Table of band gaps for crystals that contain zirconium

In this experiment 8 crystals that contain zirconium were calculated with LAK in VASP, and their band gaps are set out below. No relaxation was performed at this stage. The structures had already been relaxed with r2SCAN. The column of mean atomic mass derives from the formula alone, not from the calculations.

| crystal | structure | band gap (eV) | mean atomic mass (u) |
|---|---|---|---|
| Zr2HfTiO8 | Amm2 | 3.226 | 44.73 |
| Zr3N4 | Fd-3m | 1.175 | 47.10 |
| Sr2ZrSnO6 | P4/mcc | 4.389 | 48.12 |
| ZrTiSi2 | Pmn2_1 | 0.000 | 48.82 |
| ZrHfTi2Si8 | Pm | 0.000 | 49.18 |
| Zr2HfS6 | P-3m1 | 0.422 | 61.48 |
| ZrWMo2N4 | P2/m | 0.000 | 65.37 |
| Zr2HfCN2 | P-3m1 | 0.000 | 66.83 |

Sorting the table by band gap shows the mean atomic mass decreasing for the most part. Zr2HfS6 and ZrTiSi2 do not fit the pattern. With 0.422 eV, Zr2HfS6 has a larger band gap than ZrTiSi2 with 0.000 eV, yet the mean atomic mass of Zr2HfS6 (61.48 u) is higher than that of ZrTiSi2 (48.82 u).

Calculations of this kind do not show whether all of these crystals can be made, and some of them exist only on paper.